Electron affinity, minimum direct gap and ionisation energy in a set of films that contain antimony

The electron affinity, minimum direct gap and ionisation energy shown below were not measured but calculated, with PBEsol in Quantum ESPRESSO, for 10 films that contain antimony.

| crystal | crystal structure | film | electron affinity (eV) | minimum direct gap (eV) | ionisation energy (eV) |
|---|---|---|---|---|---|
| InSb(110) | zinc blende | 11.5 Å | 3.98 | 0.60 | 4.53 |
| LiSbTe2(11-20) | P-3m1 | 8.5 Å | 4.14 | 0.64 | 4.71 |
| Al2SbP(11-20) | R3m | 18.5 Å | 4.43 | 0.78 | 4.73 |
| Al2GaInSb2P2(010) | Cm | 10.4 Å | 3.97 | 0.84 | 4.66 |
| Al2Ga2SbAsP2(010) | Cm | 10.0 Å | 4.50 | 0.93 | 5.10 |
| Al3Ga3Sb2As3P(010) | Cm | 18.4 Å | 4.28 | 0.95 | 4.92 |
| Al2GaInSb4(11-20) | R3m | 8.8 Å | 4.08 | 0.99 | 4.75 |
| Al6SbAsP4(010) | Cm | 11.9 Å | 4.54 | 1.06 | 5.10 |
| AlIn4Sb5(100) | Imm2 | 4.6 Å | 3.76 | 1.23 | 4.88 |
| Al2Ga3Sb2As3(11-20) | R3m | 4.1 Å | 3.74 | 1.57 | 5.22 |

There is a clear trend between the minimum direct gap and the ionisation energy. On the whole, the crystals with a larger minimum direct gap also show a higher ionisation energy. An exception can be found in AlIn4Sb5(100) and Al2Ga2SbAsP2(010). With 1.23 eV, AlIn4Sb5(100) has a larger minimum direct gap than Al2Ga2SbAsP2(010) with 0.93 eV, yet its ionisation energy (4.88 eV) is lower than the ionisation energy of Al2Ga2SbAsP2(010) (5.10 eV). The mean ionisation energy is 5.08 eV for the 4 crystals that contain arsenic and 4.71 eV for the crystals that remain.